# Point defects in crystals that contain zirconium: maximum atomic spin moment and gap between filled and empty levels

Using SIESTA at the vdW-DF-C09 level, we obtained the maximum atomic spin moment and gap between filled and empty levels of 7 point defects in crystals that contain zirconium, as listed below. For the geometries, we relied on an earlier relaxation with r2SCAN.

| crystal | crystal structure | defect | max. spin moment of an atom (μB) | gap between filled and empty levels (eV) |
|---|---|---|---|---|
| Ba2ZrPbO6 | I4/m | 8.33% N | 0.708 | 0.00 |
| ZrHf3O8 | Amm2 | Nb-doped, cell of 24 atoms | 0.757 | 0.00 |
| Sr2ZrTiO6 | I4/m | N-doped, cell of 30 atoms | 0.590 | 0.00 |
| ZrHfO4 | P-4m2 | Zr vacancy, cell of 47 atoms | 0.665 | 0.12 |
| Zr3TiO8 | P-43m | Bi-doped, cell of 48 atoms | 0.188 | 0.26 |
| Zr2HfTiO8 | Cmmm | P-doped, cell of 24 atoms | 0.583 | 0.33 |
| ZrHfSi2O8 | Cm | 25% V | 0.920 | 0.43 |

Although their maximum atomic spin moments are almost equal, 0.590 μB for N-doped Sr2ZrTiO6 and 0.583 μB for P-doped Zr2HfTiO8, the gaps between filled and empty levels differ markedly: 0.00 eV against 0.33 eV. No clear relation between maximum atomic spin moment and gap between filled and empty levels is apparent in this table.